Listed below are 8 crystals of space group Pmc2_1 together with their formation energy and maximum zone-centre phonon frequency without LO shift, as calculated in UPET at the PET-OMat-S level. Bear in mind that the mean atomic mass is a property of the formula alone and not an output of the calculations.

\begin{tabular}{lrrr}
\hline
crystal & formation energy (eV/atom) & mean atomic mass (u) & max. phonon at Γ, no LO shift (cm⁻¹) \\
\hline
TiIrSi2 & -0.5115 & 74.06 & 468 \\
TaNbP2 & -0.2230 & 83.95 & 422 \\
VPt2Si3 & -0.5864 & 87.56 & 401 \\
NbPt2Si3 & -0.6308 & 94.55 & 391 \\
TaPt2Si3 & -0.5858 & 109.23 & 390 \\
ZrPt2Si3 & -0.6654 & 94.27 & 385 \\
Hf2SiGe & -0.7047 & 114.42 & 337 \\
ZrPtGe2 & -0.5063 & 107.89 & 235 \\
\hline
\end{tabular}

As a general trend, a crystal with a higher mean atomic mass tends to have a lower maximum zone-centre phonon frequency without LO shift. One case running against this is NbPt2Si3, whose mean atomic mass (94.55 u) exceeds that of ZrPt2Si3 (94.27 u) while its maximum zone-centre phonon frequency without LO shift (391 cm⁻¹) is higher than that of ZrPt2Si3 (385 cm⁻¹).

Consider VPt2Si3 401 cm⁻¹, NbPt2Si3 391 cm⁻¹, TaPt2Si3 390 cm⁻¹. Here a single element moves down its group, and with each step the maximum zone-centre phonon frequency without LO shift becomes smaller. Although TaPt2Si3 and ZrPtGe2 are almost matched in mean atomic mass (109.23 u versus 107.89 u), they are well apart in maximum zone-centre phonon frequency without LO shift (390 cm⁻¹ versus 235 cm⁻¹). The highest maximum zone-centre phonon frequency without LO shift in the table belongs to TiIrSi2, at 468 cm⁻¹, and the lowest to ZrPtGe2, at 235 cm⁻¹.